All formation energy and volume per atom values in the following table come from PET-MAD-S 1.6 calculations in UPET. The table covers 18 crystals that contain copper.

```
crystal,structure,formation energy (eV/atom),volume per atom (Å³)
Cu3AgSe2,R-3m,-0.040,17.08
Cu3Se2,P-42_1m,-0.192,17.34
In2Cu2TeSe2S,C2,-0.523,24.97
InCuSe2,Pmn2_1,-0.499,24.64
InCu2N,Cmcm,0.378,16.66
Cu2HgSbS4,I-42m,-0.240,21.90
Li2CuN,P3m1,-0.249,10.72
CuAg2Sn,Pm,0.081,17.32
Cu2NCl,C2,0.242,14.26
ThCu2,P6/mmm,-0.172,19.67
ScCu,Cmcm,-0.269,17.74
MgCu2GeSe4,I-42m,-0.583,22.70
LaAl3Cu,I4mm,-0.508,19.54
Al8Cu2PtRu,C222,-0.397,15.23
AlCuSe2,I-42d,-0.757,21.63
KCuS2,Cmcm,-0.685,29.24
Cu4BrCl3,P4/mmm,-0.068,16.82
Al2CuAg,Pmm2,-0.046,14.98
```

In most cases, the crystals whose formation energy is higher are those whose volume per atom is smaller. There are exceptions, such as CuAg2Sn and Li2CuN: CuAg2Sn has the higher formation energy (0.081 eV/atom against -0.249 eV/atom), yet its volume per atom is larger (17.32 Å³ against 10.72 Å³). A mean formation energy of 0.124 eV/atom holds for the 3 crystals that contain nitrogen, and one of -0.327 eV/atom for all others. The formation energy ranges from -0.757 eV/atom for AlCuSe2 up to 0.378 eV/atom for InCu2N.